**Calculated values of lattice parameter b, Young's modulus, bulk modulus and minimum optical phonon frequency for crystals of space group Imma that contain oxygen**

Listed below are 17 crystals of space group Imma that contain oxygen. For each, the lattice parameter b, Young's modulus, bulk modulus and minimum optical phonon frequency were obtained by calculation with MACE-MPA-0 in MACE 0.3.16.

| crystal | b (Å) | Young's modulus (GPa) | bulk modulus (GPa) | min. optical phonon at Γ (cm⁻¹) |
|---|---|---|---|---|
| ScAlO3 | 7.52 | 228.94 | 182.73 | −67 |
| LuYZr2O7 | 7.44 | 223.35 | 166.76 | −60 |
| TiSnO3 | 7.79 | 181.43 | 158.55 | −171 |
| Ta2ZnCdO7 | 7.46 | 209.92 | 152.72 | −106 |
| CrCu2O4 | 8.34 | 100.82 | 148.17 | 122 |
| ZnCdSb2O7 | 7.33 | 206.03 | 147.14 | −71 |
| MgGaInO4 | 6.26 | 170.25 | 142.77 | 88 |
| Y2BiSbO7 | 7.66 | 190.71 | 141.52 | −67 |
| MgCoGeO4 | 6.02 | 166.80 | 141.42 | 116 |
| MnCdGeO4 | 6.29 | 132.51 | 130.25 | 74 |
| ScInCdO4 | 6.56 | 125.11 | 129.36 | 89 |
| ZnCdSnO4 | 6.47 | 131.62 | 125.04 | 56 |
| GaInCuO4 | 6.32 | 122.56 | 122.30 | 65 |
| CaMnSnO4 | 6.59 | 93.90 | 120.94 | 98 |
| LiTaTeO6 | 7.33 | 177.32 | 105.47 | −268 |
| MgSi2O4 | 7.05 | 108.04 | 98.21 | 114 |
| CuAgO4 | 6.36 | 20.18 | 34.45 | 71 |

- Crystals with a higher Young's modulus tend to have a lower minimum optical phonon frequency.
- The tendency does not hold for MgCoGeO4 and CuAgO4. With a Young's modulus of 166.80 GPa, MgCoGeO4 exceeds CuAgO4 (20.18 GPa), but the minimum optical phonon frequency of MgCoGeO4, 116 cm⁻¹, is higher than that of CuAgO4, 71 cm⁻¹.
- The 3 crystals that contain magnesium have a mean minimum optical phonon frequency of 106 cm⁻¹. For the remaining crystals the mean is −17 cm⁻¹.

The table reports imaginary phonon frequencies with a negative sign. A structure for which such a frequency appears is not stable in the form given. Whether each of these crystals can be synthesized is not decided by such calculations, and some are known only as computed structures.